Crystals of space group P3m1 that contain arsenic: density and volume per atom

What follows are the calculated density and volume per atom of 13 crystals of space group P3m1 that contain arsenic. The method was LDA, and the program was SIESTA. The mean atomic mass needs no simulation. Each formula determines it.

| crystal | mean atomic mass (u) | density (g/cm³) | volume per atom (Å³) |
|---|---|---|---|
| Al3AsN2 | 30.6 | 3.816 | 13.3 |
| AlGa2AsP2 | 50.5 | 4.030 | 20.8 |
| Al4Ga4Sb5As3 | 76.3 | 4.835 | 26.2 |
| Al4B4Sb5As3 | 61.5 | 4.874 | 21.0 |
| GaSbAs2 | 85.3 | 5.163 | 27.4 |
| AlIn2Sb2As | 95.8 | 5.318 | 29.9 |
| Cd4As2S | 90.2 | 5.436 | 27.6 |
| GaInAs2 | 83.6 | 5.511 | 25.2 |
| GaIn2SbAs2 | 95.2 | 5.627 | 28.1 |
| AlGaBiAs | 95.2 | 5.914 | 26.7 |
| SbAs5Te7Se2 | 103.2 | 6.421 | 26.7 |
| NbAsI | 98.2 | 7.105 | 23.0 |
| TaAsI | 127.6 | 9.348 | 22.7 |

Crystals with a higher mean atomic mass tend to have a higher density as well. Compare AlIn2Sb2As with GaInAs2. The mean atomic mass is 95.8 u for AlIn2Sb2As and 83.6 u for GaInAs2. The density is 5.318 g/cm³ for AlIn2Sb2As and 5.511 g/cm³ for GaInAs2. So AlIn2Sb2As has the higher mean atomic mass but the lower density. The atoms of AlIn2Sb2As are heavier than those of GaInAs2, yet AlIn2Sb2As is the less dense of the two. The reason is space. Each atom in AlIn2Sb2As takes up 29.9 Å³, against 25.2 Å³ in GaInAs2. Density is mean atomic mass divided by volume per atom, so the extra room outweighs the extra mass. The 6 crystals that contain aluminium have a mean density of 4.798 g/cm³. The others average 6.373 g/cm³. TaAsI has the highest density in the table. The lowest belongs to Al3AsN2.